Using HSE06@PBE in GPAW 26.7.0, we calculated the band gaps of 11 crystals that contain calcium, and the results are listed below. Before these calculations, the crystal structures were relaxed with PBE+D3(BJ). The mean atomic mass is not a calculated result. It follows directly from the formula.

| crystal | mean atomic mass (u) | band gap (eV) |
|---|---|---|
| CaPb2I6 (P3m1) | 135 | 2.976 |
| CaI2 (P6_3mc) | 98 | 4.610 |
| Ca2I3Br (P3m1) | 90 | 4.848 |
| Ca4AsI5 (I4/mmm) | 87 | 2.890 |
| Ca4PI5 (I4/mmm) | 83 | 2.994 |
| CaZnSn2O4 (I4mm) | 51 | 2.409 |
| CaCdCl4 (P2/m) | 49 | 5.127 |
| CaCdCl4 (C2/m) | 49 | 5.100 |
| Rb2CaH2Cl2 (P4/mmm) | 41 | 4.964 |
| CaMgCl4 (P2/m) | 34 | 6.421 |
| CaGeF4 (P4/nmm) | 31 | 5.426 |

Crystals with a larger band gap tend to have a lower mean atomic mass, though there are exceptions. Exceptions exist. Take CaI2: its band gap, 4.610 eV, is larger than that of CaZnSn2O4, 2.409 eV. Yet its mean atomic mass, 98 u, is higher than that of CaZnSn2O4, 51 u. Of all entries, CaMgCl4 has the largest band gap at 6.421 eV, and CaZnSn2O4 has the smallest band gap at 2.409 eV.